Listed here are 18 point defects in crystals that contain arsenic together with their maximum gap near the Fermi level and defect formation energy, as calculated in VASP at the PBEsol level.

| crystal | crystal structure | defect | max. gap near the Fermi level (eV) | defect formation energy (eV) |
|---|---|---|---|---|
| Sb4AsTe4Br | – | Te vacancy (site 1 of 4), sheet, cell of 19 atoms | 0.230 | 1.3 |
| CsAs4F13 | I-4 | F vacancy (site 2 of 4), cell of 35 atoms | 2.504 | 4.3 |
| AlIn3SbAs3 | R3m | As-on-In antisite, cell of 32 atoms | 0.244 | 1.3 |
| NaAs3H2O9 | P-1 | O vacancy (site 4 of 9), cell of 29 atoms | 2.020 | 2.6 |
| Mg2AsBr | R3m | Br vacancy, cell of 27 atoms | 0.302 | 3.8 |
| Ag3AsS3 | R3c | As interstitial, cell of 29 atoms | 0.691 | 0.9 |
| Al4SbAs2P | I-4 | Sb-on-P antisite, cell of 32 atoms | 0.909 | 1.1 |
| Ga5As4P | R3m | P-on-As antisite (site 4 of 4), cell of 30 atoms | 0.642 | -0.2 |
| TiCdAsP | R3m | As-on-P antisite, +1% biaxial strain in the (0001) plane, cell of 32 atoms | 0.530 | 0.2 |
| Ga5AsP4 | Cm | P vacancy (site 4 of 4), cell of 29 atoms | 0.565 | 3.4 |
| In4As3P | P-43m | P vacancy, cell of 31 atoms | 0.416 | 2.6 |
| GaAs | I-4m2 | As interstitial, −3% biaxial strain in the (001) plane, cell of 33 atoms | 0.577 | 3.6 |
| AlGa2As2P | Imm2 | P-on-As antisite, cell of 30 atoms | 1.304 | -0.2 |
| RuAsP | Pmn2_1 | As vacancy, cell of 23 atoms | 0.235 | 3.1 |
| Al6SbAsP4 | Cm | P-on-Al antisite (site 2 of 6), cell of 36 atoms | 0.479 | 2.7 |
| AlIn2As2P | Imm2 | As-on-Al antisite, cell of 30 atoms | 0.590 | 2.1 |
| Al3Tl3SbAs2P3 | P31m | As-on-Tl antisite (next to 1 As and 3 P), cell of 36 atoms | 0.311 | 0.6 |
| RuAs2 | Pnnm | O interstitial, cell of 25 atoms | 0.298 | 0.4 |

No clear trend links the maximum gap near the Fermi level to the defect formation energy among these crystals. The largest maximum gap near the Fermi level here belongs to the F vacancy in CsAs4F13 (2.504 eV), and the smallest to the Te vacancy in Sb4AsTe4Br (0.230 eV). All defects are taken as neutral. Their energies refer to exchange of atoms with the pure elements.